We begin with a table of 12 crystals that contain bismuth and their band gaps. The values come from calculations with RPBE, carried out in VASP. The crystal structures were relaxed beforehand with PBEsol, a different method from the one used for these values. Unlike the other columns, the mean atomic mass does not come from the calculations but from the formula of each crystal.

<table>
<tr><th>crystal</th><th>structure</th><th>band gap (eV)</th><th>mean atomic mass (u)</th></tr>
<tr><td>NbBiO4</td><td>Pnna</td><td>3.091</td><td>61.0</td></tr>
<tr><td>LaAl2BiO6</td><td>P4/nbm</td><td>3.005</td><td>49.8</td></tr>
<tr><td>LaAl2BiO6</td><td>I-42m</td><td>2.627</td><td>49.8</td></tr>
<tr><td>Bi2SO2</td><td>I4/mmm</td><td>0.884</td><td>96.4</td></tr>
<tr><td>Bi2SeO2</td><td>I4/mmm</td><td>0.575</td><td>105.8</td></tr>
<tr><td>BaNaBi</td><td>P-62m</td><td>0.457</td><td>123.1</td></tr>
<tr><td>Tl2BiSbTe4</td><td>C2/m</td><td>0.161</td><td>156.2</td></tr>
<tr><td>AuBi2Sb2</td><td>Aea2</td><td>0.000</td><td>171.7</td></tr>
<tr><td>Bi2TeO2</td><td>I4/mmm</td><td>0.000</td><td>115.5</td></tr>
<tr><td>NaPtRhBi</td><td>F-43m</td><td>0.000</td><td>132.5</td></tr>
<tr><td>Y2BiP3</td><td>P-6m2</td><td>0.000</td><td>80.0</td></tr>
<tr><td>In2BiSbTe4</td><td>C2/m</td><td>0.000</td><td>133.8</td></tr>
</table>

Crystals with a higher mean atomic mass tend to have a smaller band gap. We should not read too much into this tendency. For BaNaBi the mean atomic mass is 123.1 u and for Y2BiP3 it is 80.0 u, so BaNaBi has the higher mean atomic mass. Its band gap, however, is larger, at 0.457 eV against 0.000 eV.

Tl2BiSbTe4 and Bi2TeO2 also go against the tendency. Tl2BiSbTe4 has the higher mean atomic mass of the two, 156.2 u compared with 115.5 u, but its band gap of 0.161 eV is larger than the 0.000 eV of Bi2TeO2. A clear trend appears in Bi2SO2 0.884 eV, Bi2SeO2 0.575 eV, Bi2TeO2 0.000 eV, where only one element changes down a group: the band gap decreases from each crystal to the next.